Crystals that contain antimony: transverse speed of sound, Grüneisen parameter and Poisson's ratio

This table records the transverse speed of sound, Grüneisen parameter and Poisson's ratio calculated for 6 crystals that contain antimony. VASP was used with PBEsol throughout.

| crystal | structure | transverse speed of sound (km/s) | Grüneisen parameter at 300 K | Poisson's ratio |
|---|---|---|---|---|
| B4SbP3 | P-43m | 5.7 | 0.76 | 0.16 |
| Y2SbP | P4/mmm | 2.9 | 1.71 | 0.24 |
| Ga4SbAs2P | R3m | 2.7 | 0.77 | 0.26 |
| Ba2Mg4Sb3As | Cm | 2.5 | 1.25 | 0.23 |
| LuYPt2Sb2 | P-4m2 | 2.2 | 1.81 | 0.29 |
| InSbTe2 | R-3m | 1.9 | 1.71 | 0.26 |

In most cases, a higher Poisson's ratio went with a lower transverse speed of sound. One counterexample was Y2SbP, whose Poisson's ratio of 0.24 was higher than that of Ba2Mg4Sb3As, at 0.23. Its transverse speed of sound, 2.9 km/s, was nevertheless higher than the 2.5 km/s found for Ba2Mg4Sb3As.